How crystals that contain fluorine compare in band gap on the k-point mesh and net spin moment per atom

Calculations with r2SCAN in VASP supply the band gap on the k-point mesh and net spin moment per atom of 14 crystals that contain fluorine, which the following table sets side by side. We take the structures as relaxed with PBE+U and do not relax them again. Gaps under 0.1 eV are given as zero. Unlike the other columns, the mean atomic mass needs no calculation beyond the formula itself.

```
crystal      structure  gap on the k-point mesh (eV)  net moment per atom (μB)  mean atomic mass (u)
K3Ni2F7         I4/mmm                           3.3                      0.00                 30.64
CaLi2VF8           I-4                           1.2                      0.08                 21.41
Sr2MgMn2F10       C2/m                           3.2                      0.00                 33.29
Cr3AgF10        P6_3mc                           2.5                      0.64                 32.42
Li2CrHgF7         Ima2                           1.5                      0.27                 36.31
LiZnFeF6         P-31c                           2.7                      0.00                 26.91
VAgHgF6          P-31c                           0.3                      0.22                 52.60
Rb3FeF6          Fm-3m                           2.8                      0.50                 42.62
Na3MgCo2F9      P4/mmm                           0.8                      0.00                 25.47
Li2HfFeF8          I-4                           1.1                      0.33                 33.35
CsRb3V2F12       P-4m2                           0.8                      0.11                 39.95
Cs2KCoF5        P4/mbm                           2.0                      0.33                 50.98
NaMnBe3F9        P-6c2                           4.3                      0.36                 19.71
AlTl2NiF7         Imma                           3.2                      0.00                 57.04
```

Knowing the mean atomic mass of a crystal here tells us little about its net spin moment per atom. Sr2MgMn2F10 and Li2HfFeF8 have nearly the same mean atomic mass, 33.29 u and 33.35 u, but clearly different net spin moments per atom, 0.00 μB and 0.33 μB.